The table below lists the formation energy and band gap of 20 crystals of space group Amm2 that contain oxygen, calculated with PBE in GPAW. The column for the mean atomic mass is derived from the formula of each crystal rather than from the calculations. It is generally the case that PBE yields band gaps smaller than those obtained by measurement.

| crystal | formation energy (eV/atom) | mean atomic mass (u) | band gap (eV) |
|---|---|---|---|
| Ba2NbFeO6 | -2.483 | 51.94 | 0.0 |
| Ta3SbO10 | -2.355 | 58.90 | 3.0 |
| NbGeO3 | -1.820 | 42.71 | 0.0 |
| K4BiAsO5 | -1.341 | 47.30 | 0.0 |
| TaPb2SbO6 | -1.665 | 81.31 | 1.4 |
| KLaZr2O6 | -3.205 | 45.64 | 3.3 |
| K4BiSbO5 | -1.324 | 51.56 | 0.0 |
| Zr2HfSiO8 | -3.017 | 43.08 | 3.5 |
| Zr2HfSnO8 | -2.928 | 50.64 | 2.8 |
| Na2CuAgO4 | -0.792 | 35.17 | 0.3 |
| CaTi2PbO6 | -2.705 | 43.90 | 2.3 |
| CrMoTeO9 | -1.236 | 34.96 | 0.2 |
| ReMoTeO9 | -1.393 | 46.15 | 0.0 |
| MgCuO2 | -1.549 | 29.96 | 0.0 |
| SrZr2SnO6 | -2.853 | 48.48 | 3.4 |
| KHf2FeO6 | -2.413 | 54.79 | 0.6 |
| Ba3ZrTiSnO9 | -2.842 | 54.25 | 2.6 |
| Sr2TiSnO6 | -2.641 | 43.78 | 2.5 |
| KLaHf2O6 | -3.224 | 63.10 | 3.6 |
| TaPb2BiO6 | -1.665 | 90.03 | 1.8 |

Crystals with a higher formation energy tend to have a smaller band gap, although the relation is not strict. The tendency does not hold for TaPb2SbO6 and Ba2NbFeO6. The formation energy is -1.665 eV/atom for TaPb2SbO6 and -2.483 eV/atom for Ba2NbFeO6, but the band gap of TaPb2SbO6, 1.4 eV, is larger than the 0.0 eV of Ba2NbFeO6. Separating the 5 crystals that contain zirconium from the remainder gives mean values of the band gap of 3.1 eV and 1.0 eV, respectively.